Computed change in volume per atom and distance to the site's neighbours for point defects in crystals that contain silicon

This table collects calculated change in volume per atom and distance to the site's neighbours for 15 point defects in crystals that contain silicon, obtained with PET-MAD-S 1.6 in UPET 0.3.1.

```
crystal      crystal structure                                           defect  change in volume (%)  mean distance to neighbours (Å)
SiGe5Sn2                  P3m1                                         12.5% In                  -0.1                             2.57
Ti2NiPtSi2              Pmn2_1                       Ag-doped, cell of 24 atoms                   0.7                             2.74
Ti3Pt3Si2Ge                P-6                       Hf-doped, cell of 27 atoms                   1.0                             3.00
V3Si                     Pm-3n                       Ga-doped, cell of 32 atoms                   0.6                             2.66
NbSi2C3                   P3m1                                          16.7% B                   1.7                             2.11
Si5Ge7                      Cm                                          6.67% P                  -0.2                             2.39
SrAuSi3                   I4mm                       Ge-doped, cell of 25 atoms                   1.0                             2.63
Si2GeN4                   Imma                       Bi-doped, cell of 28 atoms                   5.0                             2.13
WSiGe                       Cm                                         16.7% Bi                   4.8                             2.81
Si3Ge4Sn                  Pmm2                                         8.33% In                   1.8                             2.58
HfTi3Si4                    Pm                                           25% Al                   2.9                             2.65
Ti3NbSi4                  Pmmm  8.33% Hf, +1% biaxial strain in the (001) plane                   0.4                             2.85
WSi2C3                    P3m1                        N-doped, cell of 48 atoms                  -0.5                             1.91
TiRuSi                    Pnma                                         12.5% Al                   0.9                             2.64
Si4Ge                     R-3m                                         12.5% As                   2.6                             2.48
```

Of all entries, Hf-doped Ti3Pt3Si2Ge has the largest distance to the site's neighbours (3.00 Å) and N-doped WSi2C3 the smallest distance to the site's neighbours (1.91 Å). The table shows no clear relation between the change in volume per atom and the distance to the site's neighbours. Averaged over the 5 crystals that contain titanium, the distance to the site's neighbours is 2.78 Å. The remaining crystals average 2.43 Å.